Calculations with PBEsol in the unnamed plane-wave code give the mean nearest-neighbour distance and surface energy shown here. The set holds 13 films that contain titanium.

```
crystal        crystal structure    film  mean nearest-neighbour distance (Å)  surface energy (J/m²)
Ti3Ga(0001)             P6_3/mmc   6.9 Å                               2.7365                   2.17
TiAu(110)                   Pmma   3.6 Å                               2.6631                   1.85
HfTiSiGe(010)                 Pm   9.2 Å                               2.5358                   1.84
TiRu2Si(110)             Heusler   6.3 Å                               2.5143                   2.75
TiPtGe(110)         half-Heusler   8.4 Å                               2.4999                   2.15
ZrTiSi4(010)                Amm2   3.6 Å                               2.4356                   2.24
TiNiGe2(100)              Pmn2_1   3.9 Å                               2.4334                   1.27
Ti2SeS(11-20)              P-6m2   9.8 Å                               2.4178                   1.31
ZrHfTiN3(010)               Imm2   6.7 Å                               2.1418                   1.56
TiNbC2(110)               P4/mmm   6.6 Å                               2.1300                   1.70
HfTiO4(001)                 C2/m   7.2 Å                               1.9163                   1.51
TiIrO4(010)                 Cmmm   6.4 Å                               1.9016                   0.93
TiGeO4(100)                 Cmmm  12.8 Å                               1.8510                   0.64
```

Mean nearest-neighbour distance and surface energy tend to move together. Where the mean nearest-neighbour distance is larger, the surface energy is mostly higher. Not every crystal fits. TiAu(110) has a larger mean nearest-neighbour distance than ZrTiSi4(010) (2.6631 Å against 2.4356 Å), but a lower surface energy (1.85 J/m² against 2.24 J/m²). TiNiGe2(100) and TiNbC2(110) also break the pattern. TiNiGe2(100) has the larger mean nearest-neighbour distance, 2.4334 Å against 2.1300 Å. Yet its surface energy is lower: 1.27 J/m² against 1.70 J/m². A mean surface energy of 1.03 J/m² holds for the 3 crystals that contain oxygen. The remaining crystals average 1.88 J/m². ZrTiSi4(010) and TiNiGe2(100) have nearly the same mean nearest-neighbour distance, 2.4356 Å and 2.4334 Å. Their surface energy differs clearly: 2.24 J/m² against 1.27 J/m². At the top of the range is TiRu2Si(110), with the highest surface energy: 2.75 J/m². At the bottom is TiGeO4(100), with 0.64 J/m².